Crystals of space group P4/mmm: basal-plane product of resistivity and mean free path and basal-plane Drude plasma energy

None of the values in this table are measured. The basal-plane product of resistivity and mean free path and basal-plane Drude plasma energy of these 7 crystals of space group P4/mmm come from r2SCAN calculations carried out in the unnamed plane-wave code. The mean atomic mass follows from the formula of each crystal and was not calculated.

```
crystal  mean atomic mass (u)  basal-plane product of resistivity and mean free path (×10⁻¹⁶ Ω m²)  basal-plane Drude plasma energy (eV)
Pt2SiGe                122.72                                                                  9.0                                   6.7
WMoGe4                  95.05                                                                 57.1                                   2.2
ZnPd                    85.90                                                                 14.7                                   6.4
NiRu                    79.88                                                                  4.5                                   7.8
Al2NiPt                 76.93                                                                  8.2                                   7.2
NiPdSi4                 46.24                                                                 14.9                                   5.2
TiAl3                   32.20                                                                  9.9                                   5.2
```

If we sort the table by basal-plane product of resistivity and mean free path, WMoGe4 comes out on top with 57.1 ×10⁻¹⁶ Ω m² and NiRu at the bottom with 4.5 ×10⁻¹⁶ Ω m². As a rule, the crystals with a larger basal-plane product of resistivity and mean free path have a lower basal-plane Drude plasma energy, though the rule is not strict. ZnPd and TiAl3 run against this: ZnPd has the larger basal-plane product of resistivity and mean free path (14.7 ×10⁻¹⁶ Ω m² against 9.9 ×10⁻¹⁶ Ω m²), yet its basal-plane Drude plasma energy is higher (6.4 eV against 5.2 eV).